Each row is one of 6 crystals with the rock-salt structure that contain nitrogen, and the columns give the density, Fermi velocity and lattice parameter a. The numbers are calculated, using rSCAN as implemented in GPAW.

\begin{tabular}{lrrr}
\hline
crystal & density (g/cm³) & mean Fermi velocity (×10⁵ m/s) & a (Å) \\
\hline
WN & 16.241 & 8.33 & 4.33 \\
TaN & 15.286 & 9.90 & 4.39 \\
HfN & 13.823 & 11.04 & 4.52 \\
NbN & 8.363 & 8.56 & 4.40 \\
ZrN & 7.309 & 10.57 & 4.57 \\
TiN & 5.417 & 7.28 & 4.23 \\
\hline
\end{tabular}

If you scan the lattice parameter a column, the top value belongs to ZrN with 4.57 Å and the bottom value to TiN with 4.23 Å. Roughly speaking, the crystals that have the higher Fermi velocity are also the ones with the larger lattice parameter a, though there are exceptions.

Not every pair fits. For TaN the Fermi velocity is 9.90 ×10⁵ m/s and for NbN it is 8.56 ×10⁵ m/s, so TaN is ahead there. Its lattice parameter a, however, is smaller: 4.39 Å for TaN, 4.40 Å for NbN. Going down a group doesn't give a clean trend this time: TiN 4.23 Å, ZrN 4.57 Å, HfN 4.52 Å. The lattice parameter a goes up at some steps and down at others.